# Formation energy and effective electron mass in a set of crystals that contain sulfur

The values in the following table are formation energy and effective electron mass for 13 crystals that contain sulfur, all computed with rev-vdW-DF2 in VASP 6.6.1.

| crystal | formation energy (eV/atom) | electron mass (mₑ) |
|---|---|---|
| WMoS4 (P-6m2) | -1.0041 | 0.580 |
| HfPtS4 (P3m1) | -1.0941 | 0.561 |
| WMoSeS3 (P3m1) | -0.8922 | 0.561 |
| La2Te2S (R-3m) | -1.6524 | 0.512 |
| PtSnSe2S2 (P2_1/m) | -0.4248 | 0.381 |
| MgPbSeS (P6_3mc) | -0.9168 | 0.380 |
| Mg2Ga2Te2S3 (P-3m1) | -0.9480 | 0.286 |
| MgPb2S3 (P-3m1) | -0.9397 | 0.283 |
| In4SeS3 (P1) | -0.5707 | 0.268 |
| Ge6Sn2Se7S (Cm) | -0.3173 | 0.221 |
| SnPbTeS (Pmn2_1) | -0.4235 | 0.217 |
| Bi5SbS9 (Cm) | -0.4504 | 0.196 |
| Ga4TeSeS2 (Cm) | -0.5508 | 0.155 |

The formation energy is highest for Ge6Sn2Se7S, with -0.3173 eV/atom, and lowest for La2Te2S, with -1.6524 eV/atom. In most pairs of crystals, the one with the larger effective electron mass has the lower formation energy. The tendency does not hold for WMoSeS3 and Mg2Ga2Te2S3. Although WMoSeS3 has the larger effective electron mass, 0.561 mₑ compared with 0.286 mₑ, its formation energy of -0.8922 eV/atom is higher than the -0.9480 eV/atom of Mg2Ga2Te2S3. PtSnSe2S2 likewise does not follow the pattern when set beside MgPb2S3. With 0.381 mₑ against 0.283 mₑ, its effective electron mass is larger, while its formation energy is higher: -0.4248 eV/atom for PtSnSe2S2 and -0.9397 eV/atom for MgPb2S3. Taking the 3 crystals that contain tin separately, their mean formation energy comes to -0.3885 eV/atom, while the others average -0.9019 eV/atom.